Here we give the Debye temperature and shear modulus of 14 crystals of space group P-62m. The values come from PBEsol calculations in the unnamed plane-wave code.

\begin{tabular}{lrr}
\hline
crystal & elastic Debye temperature (K) & shear modulus (GPa) \\
\hline
Ta2VN3 & 598.0 & 187 \\
NbPdSi & 473.9 & 104 \\
TiNbSi & 525.9 & 94 \\
Ta2WN3 & 466.8 & 143 \\
YAgGe & 338.9 & 58 \\
Zr3Ti3SiGe2 & 470.7 & 85 \\
Zr3Al3PdRh2 & 339.5 & 49 \\
YAgSi & 380.4 & 62 \\
TiVGe & 435.2 & 66 \\
ZrHfSn & 285.0 & 56 \\
TiNiGe & 479.1 & 87 \\
ThAlRh & 263.3 & 46 \\
HfAgSn & 214.5 & 34 \\
ZrTiSi & 518.5 & 88 \\
\hline
\end{tabular}

Of all crystals here, Ta2VN3 has the highest shear modulus. Its value is 187 GPa. The lowest shear modulus belongs to HfAgSn, with 34 GPa. As a rule, the shear modulus is higher where the Debye temperature is higher. The rule does not always hold. Among the departures from this tendency is TiNiGe. Its Debye temperature of 479.1 K exceeds the 466.8 K of Ta2WN3, whereas its shear modulus (87 GPa) is lower than the 143 GPa found for Ta2WN3. ZrTiSi and NbPdSi also break the trend. The Debye temperature of ZrTiSi is higher, at 518.5 K against 473.9 K. But the shear modulus of ZrTiSi is lower, at 88 GPa against 104 GPa. Group the crystals that contain silver. There are 3 of them, with a mean shear modulus of 51 GPa. The others average 91 GPa.